Surface energy and net spin moment per atom in films that contain fluorine from calculations

For 11 films that contain fluorine, the surface energy and net spin moment per atom were calculated with PBEsol. The calculations were done in GPAW. The table shows the results.

| crystal | crystal structure | film | surface energy (J/m²) | net moment per atom (μB) |
|---|---|---|---|---|
| K2RhF6(10-10) | P-3m1 | 14.8 Å | 0.20 | 0.1 |
| NaMoF6(001) | Fm-3m | 12.5 Å | 0.08 | 0.1 |
| TiInF4(110) | P-43m | 7.2 Å | 0.04 | 0.2 |
| TiOF(0001) | R-3m | 5.8 Å | 0.24 | 0.3 |
| Cs2NaFeF6(110) | Fm-3m | 9.2 Å | 0.37 | 0.5 |
| MgCoF4(010) | Cmmm | 6.6 Å | 0.56 | 0.5 |
| MgFeF4(010) | Cmmm | 6.8 Å | 0.57 | 0.7 |
| CrF3(10-10) | R-3c | 4.3 Å | 0.55 | 0.8 |
| VF2(001) | rutile | 4.9 Å | 1.23 | 1.0 |
| CoF2(001) | rutile | 4.8 Å | 0.82 | 1.0 |
| MnCoF4(100) | Cmmm | 10.1 Å | 0.47 | 1.3 |

In most cases, a higher surface energy goes with a larger net spin moment per atom. Comparing MgFeF4(010) and MnCoF4(100) shows an exception. The surface energy is higher for MgFeF4(010) (0.57 J/m²) than for MnCoF4(100) (0.47 J/m²). The net spin moment per atom, however, is smaller for MgFeF4(010) (0.7 μB) than for MnCoF4(100) (1.3 μB). I split the table into two groups. The 3 crystals that contain cobalt have a mean net spin moment per atom of 0.9 μB. For the rest, the mean is 0.5 μB.